Computed mean nearest-neighbour distance and effective electron mass of single layers that contain selenium

Below are mean nearest-neighbour distance and effective electron mass of 11 single layers that contain selenium. They come from PBE+D3(BJ) calculations run in VASP 6.6.1.

| crystal | mean nearest-neighbour distance (Å) | electron mass (mₑ) |
|---|---|---|
| InBiTe2Se | 2.9587 | 0.26 |
| Sb2Te2Se | 2.9469 | 0.11 |
| SnSb2Te2Se2 | 2.9282 | 0.16 |
| Bi2SeS2 | 2.7938 | 0.14 |
| InSbSe3 | 2.7702 | 0.14 |
| HfSe2 | 2.6910 | 0.31 |
| Sn3Se4S2 | 2.6533 | 0.34 |
| In4TeSeS2 | 2.5971 | 0.21 |
| Ga6Te3Se2S | 2.4970 | 0.30 |
| W4Se7S | 2.4940 | 0.59 |
| Cu2WSe2S2 | 2.2972 | 1.17 |

Where the mean nearest-neighbour distance is larger, the effective electron mass is usually smaller. One exception involves InBiTe2Se and InSbSe3. Of the two, InBiTe2Se has the larger mean nearest-neighbour distance, 2.9587 Å to 2.7702 Å. Its effective electron mass, at 0.26 mₑ, is larger than the 0.14 mₑ of InSbSe3.